I calculated the ionisation energy, electron affinity and minimum direct gap of 9 films that contain silicon with r2SCAN, using the unnamed plane-wave code, and collected the results in the table below.

| crystal | crystal structure | film | ionisation energy (eV) | electron affinity (eV) | minimum direct gap (eV) |
|---|---|---|---|---|---|
| K2SiF6(110) | Fm-3m | 8.6 Å | 8.742 | 0.88 | 7.9 |
| MgSiO3(11-20) | R-3 | 4.7 Å | 6.934 | 2.43 | 4.6 |
| SiC(10-10) | wurtzite | 16.0 Å, H-capped | 5.099 | 2.20 | 3.4 |
| Zn2SiO4(010) | Pbam | 14.0 Å | 5.785 | 3.19 | 2.6 |
| SnSiO4(010) | Cmmm | 9.8 Å | 7.257 | 5.23 | 2.1 |
| SiGe(110) | zinc blende | 5.9 Å, H-capped | 4.836 | 3.06 | 1.8 |
| SiSn(10-10) | wurtzite | 3.7 Å, H-capped | 5.030 | 3.33 | 1.7 |
| Si2Sn(101) | I4_1/amd | 8.0 Å, H-capped | 4.575 | 3.61 | 1.0 |
| Si2GeC(11-20) | P3m1 | 8.7 Å | 4.576 | 4.42 | 0.5 |

On the whole, a larger minimum direct gap goes with a smaller electron affinity in this table. Against this tendency, the electron affinity of SnSiO4(010) (5.23 eV) is larger than that of SiSn(10-10) (3.33 eV), although SnSiO4(010) has a larger minimum direct gap (2.1 eV against 1.7 eV). Of all the crystals here, SnSiO4(010) has the largest electron affinity (5.23 eV) and K2SiF6(110) the smallest electron affinity (0.88 eV).